## Crystals of space group Cmmm: calculated volume per atom, maximum zone-centre phonon frequency without LO shift and longitudinal speed of sound

For 18 crystals of space group Cmmm, the volume per atom, maximum zone-centre phonon frequency without LO shift and longitudinal speed of sound given below were obtained from MACE-MPA-0 calculations performed with MACE 0.3.16.

| crystal | volume per atom (Å³) | max. phonon at Γ, no LO shift (cm⁻¹) | longitudinal speed of sound (km/s) |
|---|---|---|---|
| TiAl2W | 15.636 | 291.57 | 5.7 |
| Na7InO4 | 18.185 | 325.22 | 5.1 |
| BaSrLi8B4O12 | 11.537 | 1262.62 | 6.1 |
| WMoO6 | 15.611 | 988.38 | 7.4 |
| InPO4 | 10.296 | 794.78 | 7.6 |
| ZrSiO4 | 10.550 | 803.85 | 8.9 |
| TiSiO4 | 9.256 | 833.16 | 10.4 |
| BaSrHf2O6 | 14.492 | 760.08 | 6.0 |
| Cu3Ir | 12.717 | 232.25 | 4.6 |
| SiGeO4 | 8.871 | 859.27 | 9.5 |
| BaSr2Hf3O9 | 14.416 | 792.38 | 6.2 |
| Ir3O8 | 11.434 | 783.29 | 6.3 |
| TaNbAl6 | 15.333 | 375.93 | 7.3 |
| GePbO4 | 12.135 | 650.10 | 5.8 |
| Bi4TeSeO4 | 19.849 | 454.51 | 3.6 |
| InAsO4 | 11.532 | 730.58 | 6.8 |
| FeNiBi2 | 20.412 | 171.05 | 3.2 |
| TaAlO4 | 10.616 | 800.09 | 7.0 |

Crystals with a higher longitudinal speed of sound tend to have a smaller volume per atom. An exception is WMoO6: its longitudinal speed of sound (7.4 km/s) is higher than that of BaSrLi8B4O12 (6.1 km/s), yet its volume per atom (15.611 Å³) is larger than that of BaSrLi8B4O12 (11.537 Å³). Another departure concerns TaNbAl6, whose longitudinal speed of sound of 7.3 km/s exceeds the 5.8 km/s of GePbO4, while its volume per atom of 15.333 Å³ is larger than the 12.135 Å³ obtained for GePbO4. For the 3 crystals that contain silicon, the mean longitudinal speed of sound amounts to 9.6 km/s. The remaining crystals average 5.9 km/s. The longitudinal speed of sound ranges from 3.2 km/s for FeNiBi2 to 10.4 km/s for TiSiO4.